# Crystals of two elements: density and volume per atom

Below are density and volume per atom for 10 crystals of two elements. Every value comes from PBEsol calculations done in VASP.

```
crystal   structure  density (g/cm³)  volume per atom (Å³)
WC2          I4/mmm             12.7                   9.1
Ti3B          Fm-3m              4.9                  13.0
SrO         WC type              5.2                  16.7
AgCl      CsCl type              6.4                  18.5
BaF2       fluorite              4.9                  19.6
AuAs           Imm2              9.6                  23.6
In3As    Cu3Au type              7.2                  24.2
CdSe       P4_2/mmc              5.5                  29.1
WSe3      ReO3 type              6.0                  29.3
PbTe       P6_3/mmc              6.7                  41.5
```

Across these crystals, volume per atom and density do not follow each other in any evident way. The density follows from dividing the mean atomic mass by the volume per atom. Using u and Å³, multiply by 1.6605 to get g/cm³.